For 13 crystals of three elements, we calculated density, formation energy and volume per atom with LDA, using VASP. The results are given in the following table. The mean atomic mass listed in the table is not a calculated result. It follows directly from the chemical formula.

| crystal | structure | density (g/cm³) | formation energy (eV/atom) | volume per atom (Å³) | mean atomic mass (u) |
|---|---|---|---|---|---|
| HfWO5 | Cc | 8.886 | -3.0334 | 11.809 | 63 |
| Zr2GeO6 | Immm | 6.415 | -2.9914 | 10.097 | 39 |
| BaSrO2 | Imma | 5.753 | -2.9228 | 18.540 | 64 |
| Nb3VO8 | C222 | 5.763 | -2.9007 | 10.988 | 38 |
| MgZnO2 | Cm | 4.408 | -2.3621 | 11.459 | 30 |
| HfTeS | P6_3mc | 7.656 | -1.0983 | 24.447 | 113 |
| V6PN2 | P312 | 5.964 | -0.8758 | 11.281 | 41 |
| LiIr6P4 | P-6m2 | 14.083 | -0.4840 | 13.765 | 117 |
| Ga2AsP | R3m | 4.889 | -0.3535 | 20.833 | 61 |
| CoAuSn2 | Imm2 | 10.958 | -0.1655 | 18.689 | 123 |
| GaInSb2 | Cm | 5.794 | -0.0909 | 30.669 | 107 |
| CsHg4As3 | P4/mmm | 9.427 | -0.0478 | 25.541 | 145 |
| TaSi3Ge4 | P-43m | 5.245 | 0.4197 | 21.990 | 69 |

When the crystals are compared pairwise, the one with the higher mean atomic mass mostly has the larger volume per atom too. Not every pair follows the rule. For LiIr6P4 the mean atomic mass is 117 u and for Ga2AsP it is 61 u, yet the volume per atom of LiIr6P4 (13.765 Å³) is smaller than that of Ga2AsP (20.833 Å³). At the upper end of the volume per atom column stands GaInSb2 with 30.669 Å³. At the lower end stands Zr2GeO6 with 10.097 Å³.

LDA usually gives volumes slightly smaller than measured ones, and therefore densities that are slightly too high.